The following table gathers the density of states at the Fermi level and shear modulus of 6 crystals that contain silicon. All values come from calculations with r2SCAN, carried out in the unnamed code.

| crystal | DOS at the Fermi level (states/eV per atom) | shear modulus (GPa) |
|---|---|---|
| Si3C (P-4m2) | 0.06 | 94.6 |
| NiSi (Pmmn) | 0.25 | 78.9 |
| CoSi2 (I4/mmm) | 0.25 | 88.8 |
| NiSi (Pnma) | 0.26 | 91.1 |
| SiGe (NiAs type) | 0.33 | 33.0 |
| NiSi2 (I4/mmm) | 0.47 | 35.4 |

- The shear modulus is highest for Si3C, where it reaches 94.6 GPa, and lowest for SiGe, where it comes to 33.0 GPa.
- On the whole, crystals with a higher density of states at the Fermi level tend to have a lower shear modulus, although the trend is not without exceptions.
- NiSi (Pnma) is one case that doesn't fit. Its density of states at the Fermi level of 0.26 states/eV per atom is higher than the 0.25 states/eV per atom of NiSi (Pmmn). Its shear modulus of 91.1 GPa is higher than the 78.9 GPa of NiSi (Pmmn).